**Table of minimum optical phonon frequency, band gap and volume per atom for crystals that contain sulfur**

The table lists minimum optical phonon frequency, band gap and volume per atom for 11 crystals that contain sulfur, all calculated with HSE06 in the unnamed code.

| crystal | structure | min. optical phonon at Γ (cm⁻¹) | band gap (eV) | volume per atom (Å³) |
|---|---|---|---|---|
| CoS | NiAs type | 141.1 | 0.00 | 12.23 |
| NiS | NiAs type | 91.5 | 0.00 | 13.01 |
| Nb4Se3S | P-6m2 | 90.6 | 0.00 | 17.00 |
| GaCuS2 | I-42d | 80.3 | 2.15 | 18.95 |
| Al2Cu2SeS3 | C2 | 73.2 | 2.86 | 19.44 |
| Li2Al2SeS3 | C2 | 109.6 | 4.36 | 20.58 |
| AlGaS5 | I-4 | -146.8 | 2.84 | 21.34 |
| Al2Ag2SeS3 | C2 | 36.9 | 2.90 | 22.19 |
| Ga2S3 | Cc | 73.4 | 2.92 | 22.30 |
| ZnAu2SiSe2S2 | C2 | 39.8 | 1.51 | 22.57 |
| PbS2 | Fd-3m | 34.0 | 1.15 | 26.23 |

Where the minimum optical phonon frequency was higher, the volume per atom was mostly smaller. The comparison of ZnAu2SiSe2S2 with AlGaS5 ran the other way. With 39.8 cm⁻¹ against -146.8 cm⁻¹, ZnAu2SiSe2S2 had the higher minimum optical phonon frequency, yet its volume per atom of 22.57 Å³ was larger than the 21.34 Å³ of AlGaS5. Li2Al2SeS3 and Nb4Se3S were a further exception: Li2Al2SeS3 had the higher minimum optical phonon frequency (109.6 cm⁻¹ against 90.6 cm⁻¹), yet its volume per atom was larger than that of Nb4Se3S (20.58 Å³ against 17.00 Å³). The phonon frequencies in the table were recorded with imaginary modes given as negative values. A negative value therefore indicated that the structure was unstable in this form. Calculations of this kind do not show whether all of these crystals can be made, and some of them exist only on paper.